**Calculated mean nearest-neighbour distance and surface energy of films that contain aluminium**

The mean nearest-neighbour distance and surface energy in this table were calculated for 14 films that contain aluminium with PET-OMat-S+D3(BJ). The calculations were run in UPET.

```
crystal           crystal structure    film  mean nearest-neighbour distance (Å)  surface energy (J/m²)
AlGaS3(001)                    C2/m   6.9 Å                                 2.25                   0.83
AlIn2AsP2(100)                 Imm2   8.3 Å                                 2.43                   0.85
AlAs(11-20)                wurtzite   6.0 Å                                 2.44                   0.91
AlGa2Sb3(11-20)                P3m1   4.4 Å                                 2.63                   0.61
AlIn3P4(11-20)                 P3m1  10.2 Å                                 2.46                   0.77
AlInSe3(11-20)                  R3c  13.3 Å                                 2.50                   0.52
Al2GaAsP2(11-20)               P3m1   7.9 Å                                 2.35                   1.02
AlN(11-20)                 wurtzite  11.0 Å                                 1.85                   2.73
ScAl2InN4(11-20)               P3m1   6.6 Å                                 1.92                   1.78
AlInP2(100)                   P-4m2  18.0 Å                                 2.42                   0.95
Al3SbAs2(11-20)                P3m1   6.2 Å                                 2.49                   0.85
GaAlAs2(11-20)                 P3m1  10.0 Å                                 2.45                   0.82
Al2In3SbP4(010)                  Cm   6.2 Å                                 2.46                   0.83
AlB2AsP2(010)                  Imm2   6.9 Å                                 2.05                   1.32
```

AlGa2Sb3(11-20) shows the largest mean nearest-neighbour distance in the table (2.63 Å), while the smallest belongs to AlN(11-20) (1.85 Å). Where the surface energy is higher, the mean nearest-neighbour distance is mostly smaller. AlAs(11-20) goes against this trend. Its surface energy is higher than that of AlGaS3(001), 0.91 J/m² against 0.83 J/m². Yet its mean nearest-neighbour distance is larger, 2.44 Å against 2.25 Å.